### Computed minimum direct gap, surface energy, electron affinity and ionisation energy for films that contain silicon

The minimum direct gap, surface energy, electron affinity and ionisation energy given here for 7 films that contain silicon are results of PBE calculations run in GPAW 26.7.0.

```
crystal         crystal structure    film  minimum direct gap (eV)  surface energy (J/m²)  electron affinity (eV)  ionisation energy (eV)
Si2CN4(100)                  Aea2  11.1 Å                     3.78                    1.2                   2.829                   6.574
SiO2(0001)                 P3_121  11.0 Å                     3.74                    2.2                   4.665                   8.367
MgSiN2(11-20)                P3m1   9.3 Å                     1.72                    0.8                   2.993                   4.713
Si2SnO6(001)                 C2/c  10.2 Å                     1.44                    1.5                   5.851                   7.269
Ga2SiTe(11-20)               P3m1   8.3 Å                     0.96                    0.4                   3.985                   4.904
Si3Ge5C2(010)                  Cm   7.3 Å                     0.43                    0.8                   4.479                   4.811
Mg6SiGeSn(100)               Imm2   9.2 Å                     0.40                    0.7                   3.377                   3.782
```

The highest surface energy in the table belongs to SiO2(0001), at 2.2 J/m², and the lowest to Ga2SiTe(11-20), at 0.4 J/m². The surface energy and the ionisation energy tend to rise together across the table. An exception appears when MgSiN2(11-20) is compared with Ga2SiTe(11-20). With a surface energy of 0.8 J/m² against 0.4 J/m², MgSiN2(11-20) has the higher surface energy, while its ionisation energy (4.713 eV) is lower than that of Ga2SiTe(11-20) (4.904 eV).